Change in volume per atom and substitution energy of niobium-doped crystals

This table gives calculated change in volume per atom and substitution energy of 9 niobium-doped crystals. The calculations were done with r2SCAN in the unnamed code.

| crystal | crystal structure | defect | change in volume (%) | substitution energy (eV) |
|---|---|---|---|---|
| MoN | Amm2 | Nb-doped, −3% biaxial strain in the (10-10) plane, cell of 32 atoms | 0.3 | -1.735 |
| TaAl3 | I4/mmm | Nb-doped, cell of 36 atoms | 0.1 | -0.467 |
| Ta3Pb | Pm-3n | Nb-doped, cell of 32 atoms | 0.0 | -0.263 |
| MoPbO4 | I4_1/a | Nb-doped, cell of 24 atoms | -2.9 | -0.168 |
| Au5Sn | R32 | Nb-doped, cell of 24 atoms | 0.1 | 0.202 |
| Ti5Si3 | P6_3/mcm | Nb-doped, cell of 48 atoms | 0.4 | 0.210 |
| HfSi | Pnma | Nb-doped, cell of 32 atoms | -0.7 | 0.509 |
| HfB2 | P6/mmm | Nb-doped, cell of 24 atoms | -0.9 | 0.914 |
| Cu2ZnSnSe4 | I-4 | Nb-doped, cell of 40 atoms | 2.7 | 1.264 |

The table shows no clear relation between substitution energy and change in volume per atom. At 2.7 %, the change in volume per atom of Nb-doped Cu2ZnSnSe4 is the largest in the table. At -2.9 %, that of Nb-doped MoPbO4 is the smallest.

Each defect is neutral. Its energy assumes that atoms are exchanged with the pure elements.